### Values of surface energy and band gap in films that contain oxygen

This table covers 12 films that contain oxygen. Their surface energy and band gap were obtained from calculations with r2SCAN in the unnamed code.

| crystal | crystal structure | film | surface energy (J/m²) | band gap (eV) |
|---|---|---|---|---|
| MgZnO2(100) | Cmmm | 7.8 Å | 3.2 | 0.00 |
| Ti2O(10-10) | CdI2 type | 7.7 Å | 2.9 | 0.00 |
| Zr3HfO8(010) | Immm | 3.5 Å | 2.2 | 0.00 |
| Ba3IrO6(010) | C2/m | 12.0 Å | 0.8 | 0.48 |
| Sr2TiO4(100) | I4/mmm | 5.8 Å | 1.2 | 2.28 |
| ZrTiO4(100) | Pmma | 5.8 Å | 0.9 | 2.65 |
| TiO2(010) | Pbca | 13.9 Å | 1.1 | 2.72 |
| YVO4(101) | I4_1/a | 13.7 Å | 1.1 | 3.34 |
| BiVO4(100) | I4_1/amd | 7.3 Å | 0.3 | 3.43 |
| SrZrTiPbO6(100) | I-4 | 5.7 Å | 0.9 | 3.69 |
| HfSiO4(10-10) | P6_3mc | 5.1 Å | 0.5 | 5.23 |
| KClO3(11-20) | R3m | 11.4 Å | 0.2 | 5.81 |

Where the surface energy is higher, the band gap is usually smaller. Take YVO4(101) and Ba3IrO6(010). The surface energy of YVO4(101) is higher, 1.1 J/m² against 0.8 J/m², but its band gap, 3.34 eV, is larger than that of Ba3IrO6(010), 0.48 eV.